### Crystals that contain lithium: net spin moment per atom and formation energy

VASP was used to calculate net spin moment per atom and formation energy at the PBE+U level for 17 crystals that contain lithium, and the table reports the values obtained.

```
crystal       structure  net moment per atom (μB)  formation energy (eV/atom)
LiLaMn2F8          I422                     0.000                      −3.436
Li2V3TeO8        P6_3mc                     0.000                      −2.249
LiZrNiO4         Pmc2_1                     0.000                      −2.417
Li3Eu2NbC4         C2/c                     0.000                       0.016
K2LiNiF6          Fm-3m                     0.000                      −2.704
LiFeAgF4             Pc                     0.000                      −2.318
Li5Cr5Fe2O12         C2                     0.042                      −2.202
Li3VP2O8           C2/m                     0.143                      −2.725
CsLiVO3            Cmcm                     0.167                      −2.362
LiVCdF6           P-31c                     0.222                      −2.997
Li2TiCo2O5           C2                     0.300                      −2.262
Li4NbNi3O8         R-3m                     0.313                      −2.011
Li3V6O13           C2/m                     0.318                      −2.419
Na3LiV8O16           Pm                     0.429                      −2.456
Li4Co3WO8          R-3m                     0.562                      −1.924
LiMn3O4            C2/m                     0.625                      −2.054
KLiMnF4            P6_3                     0.714                      −2.974
```

Sorting the entries by net spin moment per atom does not produce any recognizable order in formation energy. Averaged over the 3 crystals that contain manganese, the net spin moment per atom is 0.446 μB. Averaged over the rest, it is 0.178 μB.